What follows are the calculated mean nearest-neighbour distance and density of 12 crystals that contain oxygen. The method was SevenNet-l3i5, and the program was SevenNet 0.13.0. The mean atomic mass needs no simulation. Each formula determines it.

```
crystal               mean nearest-neighbour distance (Å)  mean atomic mass (u)  density (g/cm³)
NbPO4 (Cmmm)                                        1.779                 31.31             5.22
RbYMn2O6 (P-6m2)                                    2.097                 38.02             4.86
TiSnO4 (I4_1/a)                                     1.910                 38.43             5.75
Ni3TeO6 (R3)                                        1.990                 39.97             6.18
La2V2O9 (C2/m)                                      1.932                 40.28             4.90
BaSrMn2O6 (P6_3/mmc)                                2.119                 43.08             5.53
Sr3Ru2O7 (I4/mmm)                                   2.143                 48.08             5.88
Sr2HfRuO6 (C2/m)                                    2.130                 55.08             6.92
ZrHf2NbO8 (Pmm2)                                    2.058                 55.76             8.11
Ba2HfMnO6 (P4/mmm)                                  2.187                 60.41             7.28
Ba2ZnWO6 (Fm-3m)                                    2.175                 61.99             7.31
ZrRuPb2O6 (Fm-3m)                                   2.184                 70.27             8.53
```

At the top of the density scale sits ZrRuPb2O6, with 8.53 g/cm³. At the bottom sits RbYMn2O6, with 4.86 g/cm³. As a rule, the mean atomic mass is higher where the density is higher. The tendency does not hold for TiSnO4 and La2V2O9. Of the two, TiSnO4 has the higher density, at 5.75 g/cm³ compared with 4.90 g/cm³. But its mean atomic mass of 38.43 u is lower than the 40.28 u of La2V2O9. The atoms of La2V2O9 are heavier than those of TiSnO4, yet La2V2O9 is the less dense of the two. The reason is space. Each atom in La2V2O9 takes up 13.660 Å³, against 11.091 Å³ in TiSnO4. Density is mean atomic mass divided by volume per atom, so the extra room outweighs the extra mass. One more pair runs against the pattern, Ni3TeO6 and BaSrMn2O6. Of the two, Ni3TeO6 has the higher density, 6.18 g/cm³ against 5.53 g/cm³. Its mean atomic mass is still lower, at 39.97 u compared with 43.08 u for BaSrMn2O6. Heavier atoms alone do not make a crystal dense. In BaSrMn2O6, each atom claims 12.947 Å³, against 10.742 Å³ in Ni3TeO6. That extra space leaves BaSrMn2O6 with the lower density. Density is mean atomic mass over volume per atom, and here the volume wins. Split the table in two. The 3 crystals that contain hafnium average 7.44 g/cm³ in density, and the remaining ones average 6.02 g/cm³.